For 8 films with (110) faces, the electron affinity and ionisation energy were calculated with RPBE, using VASP. The results are given in the table below. Prior to the calculations, each crystal structure had been relaxed with PBEsol.

```
crystal       crystal structure    film  electron affinity (eV)  ionisation energy (eV)
HfNiSi(110)        half-Heusler   8.1 Å                    3.70                    3.83
SnO2(110)                rutile  13.5 Å                    6.42                    7.34
ZrO2(110)              I4_1/amd   7.1 Å                    2.41                    5.73
LiAgCl2(110)             P4/mmm  13.3 Å                    3.26                    4.69
GaAs(110)           zinc blende  14.1 Å                    3.98                    4.81
PbCl2(110)             fluorite   7.3 Å                    3.08                    6.31
ZrHfO4(110)              I4_1/a   5.4 Å                    2.18                    5.08
GaBi(110)           zinc blende   9.0 Å                    3.79                    3.89
```

Among these crystals, the ionisation energy of SnO2(110) is the highest, at 7.34 eV. That of HfNiSi(110) is the lowest, at 3.83 eV. Within this table, the electron affinity and the ionisation energy appear to be unrelated. Among the crystals listed, 3 contain oxygen. Their mean ionisation energy is 6.05 eV, compared with 4.71 eV for the rest.